# Point defects in crystals that contain bismuth: calculated gap between filled and empty levels and maximum atomic spin moment

Below are the gap between filled and empty levels and maximum atomic spin moment for 9 point defects in crystals that contain bismuth. All values come from HSE06 calculations that I ran in VASP 6.6.1. The geometries come from an earlier relaxation with r2SCAN.

| crystal | crystal structure | defect | gap between filled and empty levels (eV) | max. spin moment of an atom (μB) |
|---|---|---|---|---|
| LiRuBi2O6 | P2_1/c | Bi-on-Li antisite, cell of 40 atoms | 0.820 | 2.04 |
| Bi2SeO2 | I4/mmm | Re-doped, cell of 45 atoms | 0.458 | 1.75 |
| Mg2BiAsO6 | Cmcm | 4.17% P | 1.957 | 0.34 |
| BiSb3Te2Se4 | – | Bi-on-Se antisite (site 2 of 4), sheet, cell of 20 atoms | 0.060 | 0.16 |
| Li3BiO4 | P2/c | 12.5% F | 0.721 | 0.24 |
| Ba2BiSbCl2O4 | Amm2 | Bi-on-Ba antisite (site 2 of 2), cell of 30 atoms | 0.942 | 0.43 |
| BiFeO3 | R3c | Pd-doped, cell of 30 atoms | 0.000 | 4.12 |
| BiSbO4 | Cmmm | N-doped, cell of 24 atoms | 0.538 | 0.31 |
| InAg2BiS4 | Pmn2_1 | Sn-doped, cell of 32 atoms | 0.246 | 0.18 |

The gap between filled and empty levels ranges from 0.000 eV for Pd-doped BiFeO3 to 1.957 eV for Mg2BiAsO6 with 4.17% P. I see no clear relation between maximum atomic spin moment and gap between filled and empty levels in this table.